For 14 crystals that contain carbon, the mean nearest-neighbour distance, density and formation energy were calculated with PET-OMat-S using UPET 0.3.1. The results are collected in the following table. The column for mean atomic mass requires no calculation, since it is determined by the chemical formula.

| crystal | mean atomic mass (u) | mean nearest-neighbour distance (Å) | density (g/cm³) | formation energy (eV/atom) |
|---|---|---|---|---|
| YTaC2 (R-3m) | 73 | 2.3141 | 9.26 | -0.564 |
| Si3Sn2C (Imm2) | 56 | 2.2317 | 4.44 | 0.443 |
| LaYRe4Si2C2 (Amm2) | 105 | 2.2295 | 10.83 | -0.460 |
| TaVSiC (R3m) | 68 | 2.2218 | 8.75 | -0.412 |
| Nb4C5 (I4/m) | 48 | 2.1841 | 6.49 | -0.050 |
| NbVCN (R3m) | 42 | 2.1240 | 6.92 | -0.737 |
| Ge3C (P-3m1) | 57 | 2.1221 | 5.31 | 0.521 |
| ZrTi2CN2 (I4mm) | 38 | 2.1219 | 5.82 | -1.482 |
| Cd2Fe3Co3C2 (P4mm) | 59 | 2.0808 | 8.61 | 0.112 |
| Ti2CN (P-6m2) | 30 | 2.0555 | 4.32 | -1.200 |
| SiGe5C4 (Cm) | 44 | 2.0204 | 5.39 | 0.369 |
| SnC (Cm) | 65 | 1.9732 | 5.72 | 0.861 |
| Si2C (Imma) | 23 | 1.8294 | 3.01 | 0.446 |
| BC2N (Pmm2) | 12 | 1.5521 | 3.42 | -0.205 |

Among the entries, YTaC2 has the largest mean nearest-neighbour distance, at 2.3141 Å, and BC2N has the smallest mean nearest-neighbour distance, at 1.5521 Å. The data suggest that mean nearest-neighbour distance and density are linked, in the sense that a higher density is mostly found together with a larger mean nearest-neighbour distance. The trend does not hold for all pairs. The mean nearest-neighbour distance of Si3Sn2C is larger than that of Cd2Fe3Co3C2 (2.2317 Å against 2.0808 Å), but its density is lower (4.44 g/cm³ against 8.61 g/cm³). The crystals Si3Sn2C and LaYRe4Si2C2 have nearly the same mean nearest-neighbour distance (2.2317 Å and 2.2295 Å) but clearly different values of density (4.44 g/cm³ and 10.83 g/cm³).